**Point defects in crystals that contain aluminium: change in volume per atom, substitution energy and distance to the site's neighbours**

The 12 point defects in crystals that contain aluminium in the table come with their change in volume per atom, substitution energy and distance to the site's neighbours. These are MACE-MPA-0 results from MACE.

```
crystal    crystal structure                                                             defect  change in volume (%)  substitution energy (eV)  mean distance to neighbours (Å)
TaAl3             Cu3Au type                                         Cu-doped, cell of 32 atoms                -0.993                     -0.84                            2.801
AlAs             zinc blende                                         Br-doped, cell of 54 atoms                -0.101                      0.43                            2.787
AlPd               CsCl type                                         Pt-doped, cell of 32 atoms                 0.029                     -0.23                            2.649
Al2NiCu                 P2/m                                         Si-doped, cell of 32 atoms                -0.519                      0.21                            2.615
Al4Sb3P                 Pmm2  Ge-doped, +2% biaxial strain in the (001) plane, cell of 32 atoms                 1.038                      1.18                            2.535
AlB2Sb2As               P3m1                                         Sn-doped, cell of 24 atoms                 0.080                      0.36                            2.366
Ga3AlAs4                Amm2                                         Be-doped, cell of 32 atoms                -1.207                      0.64                            2.311
AlAgO2              P6_3/mmc                                         Cd-doped, cell of 32 atoms                 4.206                      6.90                            2.176
ScAl2GaN4                 Pm   C-doped, +3% biaxial strain in the (010) plane, cell of 32 atoms                 0.511                      3.05                            2.048
AlN              zinc blende                                         Mg-doped, cell of 32 atoms                 0.175                      1.88                            2.044
MgAl2O4                 Imma                                         Si-doped, cell of 28 atoms                -0.072                      2.91                            1.862
Al2O3                    R3m                                         Si-doped, cell of 35 atoms                -0.731                      2.16                            1.744
```

In this table, the distance to the site's neighbours tends to drop as the substitution energy rises. Cd-doped AlAgO2 breaks the pattern when set beside Si-doped Al2O3. Its substitution energy is higher (6.90 eV against 2.16 eV). Its distance to the site's neighbours, however, is larger (2.176 Å against 1.744 Å). Cu-doped TaAl3 has the largest distance to the site's neighbours here (2.801 Å). Si-doped Al2O3 has the smallest (1.744 Å). The mean distance to the site's neighbours is 1.927 Å for the 3 crystals that contain oxygen. It is 2.462 Å for all other entries.

Defect energies are given for atoms exchanged with the pure elements. The defects themselves are neutral.